## Lattice parameter c and volume per atom calculated for crystals of the CdI2 type that contain carbon

Using UPET with PET-OMAD-S, we computed the lattice parameter c and volume per atom of 9 crystals of the CdI2 type that contain carbon. The results are listed in the table.

```
crystal   c (Å)  volume per atom (Å³)
Sc2C     5.6303                 17.55
Nb2C     4.9517                 13.83
V2C      4.4995                 10.56
Hf2C     5.2679                 16.17
W2C      4.6490                 12.36
Zr2C     5.4004                 16.93
Mo2C     4.6223                 12.26
Ta2C     4.9014                 13.59
Ti2C     4.8873                 13.01
```

- The largest lattice parameter c in the table was found for Sc2C, at 5.6303 Å, while the smallest lattice parameter c was that of V2C, at 4.4995 Å.
- Ranking the crystals by volume per atom and by lattice parameter c gave identical lists.
- The series V2C 4.4995 Å, Nb2C 4.9517 Å, Ta2C 4.9014 Å replaced one element by the member below it in the same group, yet the lattice parameter c went up at some steps and down at others.